The table below lists the outward shift of the neighbours and defect formation energy of 16 germanium vacancies, calculated with PET-OMAD-S in UPET.

```
crystal      crystal structure                                                                                defect  mean outward shift of neighbours (Å)  defect formation energy (eV)
SiGe2Pb                     Cm                                            Ge vacancy (site 3 of 4), cell of 31 atoms                                 −0.38                          1.24
W4Si5Ge3                    Cm                                            Ge vacancy (site 1 of 3), cell of 35 atoms                                 −0.05                          1.46
W2Ge3                   I4/mmm                                           Ge vacancy (14-fold site), cell of 24 atoms                                 −0.01                          1.88
SiGe4                     C2/m                                            Ge vacancy (site 4 of 4), cell of 29 atoms                                 −0.42                          2.31
SiGe2Sn                    R3m                                  Ge vacancy (next to 3 Si and 1 Sn), cell of 27 atoms                                 −0.51                          1.32
Si3Ge5                    Pmm2  Ge vacancy (site 2 of 4), +0.75% biaxial strain in the (100) plane, cell of 31 atoms                                 −0.39                          2.44
CaGaGe                P6_3/mmc                                                          Ge vacancy, cell of 35 atoms                                 −0.29                          1.51
SrCu2Ge2                I4/mmm                                                          Ge vacancy, cell of 24 atoms                                  0.29                          2.00
Ge7Pb                     P3m1                                            Ge vacancy (site 2 of 7), cell of 31 atoms                                 −0.42                          1.96
Ge                    P6_3/mmc                                            Ge vacancy (site 2 of 2), cell of 71 atoms                                 −0.45                          1.93
Hf3Ge2                  P4/mbm                                                          Ge vacancy, cell of 39 atoms                                 −0.02                          3.00
Ge2SnS3                   P3m1                                            Ge vacancy (site 1 of 2), cell of 23 atoms                                  0.09                          0.31
SiGe7                     Pmm2     Ge vacancy (site 1 of 5), +3% biaxial strain in the (100) plane, cell of 31 atoms                                 −0.32                          2.64
Si6GeSn                     Pm                                                          Ge vacancy, cell of 31 atoms                                 −0.44                          1.82
SiGe2C                    P3m1                                            Ge vacancy (next to 1 C), cell of 31 atoms                                  0.10                          0.11
Ta2W2Si5Ge3                 Pm                       Ge vacancy (next to 2 Ge, 3 Si, 2 Ta and 3 W), cell of 23 atoms                                 −0.04                          1.89
```

Within this table, defect formation energy cannot be predicted from outward shift of the neighbours in any evident way. Of all entries, the Ge vacancy in SrCu2Ge2 has the largest outward shift of the neighbours, at 0.29 Å, while the Ge vacancy in SiGe2Sn has the smallest outward shift of the neighbours, at −0.51 Å.

Only neutral defects are considered. Their energies are for atoms exchanged with the pure elements.